Crystals that contain nickel, calculated elastic constant C33, formation energy, minimum optical phonon frequency and longitudinal speed of sound

For 10 crystals that contain nickel, SevenNet calculations at the SevenNet-l3i5 level give the elastic constant C33, formation energy, minimum optical phonon frequency and longitudinal speed of sound shown below.

```
crystal,structure,C33 (GPa),formation energy (eV/atom),min. optical phonon at Γ (cm⁻¹),longitudinal speed of sound (km/s)
ThNi2P2,P4/nmm,246,-1.0490,67.41,5.26
NiPtSi,P6_3/mmc,229,-0.5407,-155.30,4.99
AlNi2Cu,P4/mmm,189,-0.4067,181.01,5.79
MgGa3Ni4,R-3m,205,-0.3742,64.52,4.59
Ni3CuSn2,P6/mmm,231,-0.0678,80.73,4.57
FeNiIr2,P-6m2,557,0.0070,51.41,5.24
Ni4Ir5,I4/mmm,329,0.0267,88.50,4.79
FeNi2Pt,R-3m,326,0.0272,76.62,4.82
CoNiCuIr,P3m1,249,0.0638,60.76,4.70
Ni2Pd,P-6m2,343,0.0696,58.71,5.28
```

A higher elastic constant C33 tends to go with a higher formation energy. ThNi2P2 and MgGa3Ni4 break the pattern. The elastic constant C33 of ThNi2P2 is higher (246 GPa against 205 GPa), but its formation energy is lower (-1.0490 eV/atom against -0.3742 eV/atom). Mean elastic constant C33: 378 GPa for the 3 crystals that contain iridium, 253 GPa for the rest.

Any negative value in the table is an imaginary frequency, which shows that the structure is not stable in this form.